### Defect formation energy and gap between filled and empty levels of point defects in crystals that contain tin

We calculated the defect formation energy and gap between filled and empty levels of 10 point defects in crystals that contain tin with PBE+D3(BJ), using GPAW. The results are shown in the table below.

```
crystal      crystal structure                                                                        defect  defect formation energy (eV)  gap between filled and empty levels (eV)
SnS2                    P6_3mc                                            S-on-Sn antisite, cell of 24 atoms                          1.21                                       0.9
Zr2Hf2SnS10              P-3m1                                           Zr-on-Hf antisite, cell of 45 atoms                          0.04                                       0.8
PtSnS4                    P2/m  S-on-Pt antisite, −2.25% biaxial strain in the (001) plane, cell of 24 atoms                          2.05                                       0.7
ZrSnS4                    P3m1                                                  Sn vacancy, cell of 23 atoms                          3.90                                       0.6
PtSnSe2S2                 P3m1                                           Se-on-Pt antisite, cell of 24 atoms                          1.60                                       0.1
HfSnSe2S2                 P3m1                            Sn-on-Se antisite (next to 3 Sn), cell of 24 atoms                          1.16                                       0.1
HfSn2Se6                  C2/m                                             Cu interstitial, cell of 28 atoms                          0.03                                       0.0
SnSeS                     P3m1                                              H interstitial, cell of 37 atoms                          0.56                                       0.0
TiSn2Se6                 P-3m1                                           Sn-on-Ti antisite, cell of 36 atoms                          2.20                                       0.0
TiSnSe3S                  P3m1                                              H interstitial, cell of 25 atoms                          0.10                                       0.0
```

- If we compare the gap between filled and empty levels with the defect formation energy, no clear pattern appears. Knowing one of them here does not tell us much about the other.
- The defect formation energy spans a range from 0.03 eV for the Cu interstitial in HfSn2Se6 up to 3.90 eV for the Sn vacancy in ZrSnS4. These are the lowest and highest values in the table.
- Taking the mean defect formation energy over the 3 crystals that contain hafnium gives 0.41 eV. For the remaining crystals, the mean is 1.66 eV.

For these defects, which are all neutral, the energies are based on exchanging atoms with the pure elements.